## Sheets that contain tellurium: interlayer binding energy, layer spacing and mean nearest-neighbour distance

Listed below are the interlayer binding energy, layer spacing and mean nearest-neighbour distance of 11 sheets that contain tellurium, as calculated with PBE+D3(BJ) in GPAW.

```
crystal,form,binding energy of the two layers (J/m²),layer spacing (Å),mean nearest-neighbour distance (Å)
SnSb2Te2Se2,"parallel, Te over Te",0.26,14.345,2.923
ScSbTeSe2,"turned 180°, Te over Se",0.27,10.388,2.799
ZnSnTe2,"parallel, Te over a hollow",0.33,8.205,2.706
Tl2GePbTe2,"turned 180°, Te over Pb",0.38,12.118,2.815
MoTeS,"turned 180°, S over Te",0.38,7.031,2.515
WTeS,"turned 180°, S over Te",0.40,7.059,2.522
HfTe2,"parallel, Te over Hf",0.43,6.846,2.875
TiTe2,"parallel, Te over Ti",0.51,6.763,2.752
WTeSe,"parallel, Se over W",0.59,6.621,2.603
VTe2,"parallel, Te over a deeper Te",0.59,6.488,2.673
PtTe2,"turned 180°, Te over Pt",0.65,5.454,2.688
```

Crystals with a higher interlayer binding energy mostly have a smaller layer spacing, though not every pair follows this. For Tl2GePbTe2 and ZnSnTe2 the tendency is reversed: interlayer binding energy 0.38 J/m² against 0.33 J/m², layer spacing 12.118 Å against 8.205 Å, so Tl2GePbTe2 has the higher interlayer binding energy but the larger layer spacing. Of all entries, SnSb2Te2Se2 has the largest layer spacing (14.345 Å) and PtTe2 the smallest (5.454 Å).